For 10 crystals that contain oxygen, the table gives band gap and volume per atom. Everything in it was computed with PBEsol in GPAW.

```
crystal    structure  band gap (eV)  volume per atom (Å³)
ZrSi3O8         P3m1           4.71                 20.09
SiO2          P6_322           5.47                 15.96
La2YScO6      P4/mmm           1.84                 14.28
SiO2            Fddd           5.55                 14.03
KLaHf2O6        Amm2           3.48                 13.83
SrSbNO2       I4/mcm           0.00                 12.93
Ba2ReWO6       Fm-3m           0.00                 12.93
Mg2ZrGeO6       Pmm2           2.41                 12.66
Mg2ZnSnO4       Cmmm           0.00                 11.36
NiBiO3           R3c           0.00                 11.12
```

ZrSi3O8 has the largest volume per atom in the table (20.09 Å³), and NiBiO3 has the smallest volume per atom (11.12 Å³). There is a general tendency for the volume per atom to be larger where the band gap is larger, with some exceptions.

SiO2 (Fddd) and ZrSi3O8 go against it. The band gap of SiO2 (Fddd) is larger than that of ZrSi3O8 (5.55 eV and 4.71 eV), but the volume per atom of SiO2 (Fddd) is smaller: 14.03 Å³ compared with 20.09 Å³. KLaHf2O6 and La2YScO6 are another exception: KLaHf2O6 has the larger band gap (3.48 eV against 1.84 eV), but its volume per atom is smaller (13.83 Å³ against 14.28 Å³). Taking the 3 crystals that contain silicon as one group, their mean volume per atom is 16.69 Å³, while the other crystals average 12.73 Å³.